The table below collects the Fermi velocity, bulk modulus and degree of spin polarisation near the Fermi level of 7 crystals that contain iron, all of them calculated with BEEF-vdW in VASP.

```
crystal            mean Fermi velocity (×10⁵ m/s)  bulk modulus (GPa)  degree of spin polarisation (%)
Fe2CoGe (F-43m)                              3.44                 185                                1
InFeCo2 (Heusler)                            4.69                 150                                5
Fe2CoSn (F-43m)                              3.14                 148                               39
Fe2CoPb (F-43m)                              2.90                 119                               49
GaFeCo2 (Heusler)                            6.02                 183                               49
ZnFeCo2 (Heusler)                            2.61                 163                               53
FeCo2Pb (Heusler)                            2.10                 128                               66
```

A tendency can be seen between the two properties, in that a higher Fermi velocity usually comes with a lower degree of spin polarisation near the Fermi level. The tendency does not hold everywhere. Compared with Fe2CoGe, GaFeCo2 has the higher Fermi velocity (6.02 ×10⁵ m/s against 3.44 ×10⁵ m/s) but a degree of spin polarisation near the Fermi level that is higher, 49 % against 1 %. The series Fe2CoGe 1 %, Fe2CoSn 39 %, Fe2CoPb 49 % differs only in one element, taken from successively lower rows of the same group, and the degree of spin polarisation near the Fermi level grows at every step.